**Computed maximum atomic spin moment and formation energy across crystals of space group P-6**

The table below lists the maximum atomic spin moment and formation energy of 18 crystals of space group P-6, all calculated with PBE in VASP.

```
crystal       max. spin moment of an atom (μB)  formation energy (eV/atom)
Mn6Mo6P7                                  2.85                       -0.51
LuScNi12P7                                0.00                       -0.77
K2Fe12P7                                  1.40                       -0.31
Zr2Mn3Fe9As7                              2.13                       -0.30
Zr2V3Fe9P7                                2.01                       -0.71
Na5Ni9As7                                 0.00                       -0.29
Lu2Co12Ge7                                0.56                       -0.33
Hf5Ni9Si4P3                               0.00                       -0.84
Ru4GePb                                   0.26                        0.47
Mg5Ni9P7                                  0.00                       -0.60
Ti3Co3SiGe2                               0.17                       -0.66
Ba2MnS3                                   4.19                       -1.27
Hf3Ga3FePd2                               0.33                       -0.66
Nb2Co12P7                                 0.90                       -0.66
Sc5Al7Co3Pt6                              0.00                       -0.79
Sc2Co12P7                                 0.75                       -0.82
Co3Ni11As4P3                              0.00                       -0.32
Li5Co9As7                                 0.01                       -0.39
```

The 3 crystals that contain manganese have a mean maximum atomic spin moment of 3.06 μB, the others one of 0.43 μB. The maximum atomic spin moment and the formation energy show no obvious trend against each other in this set.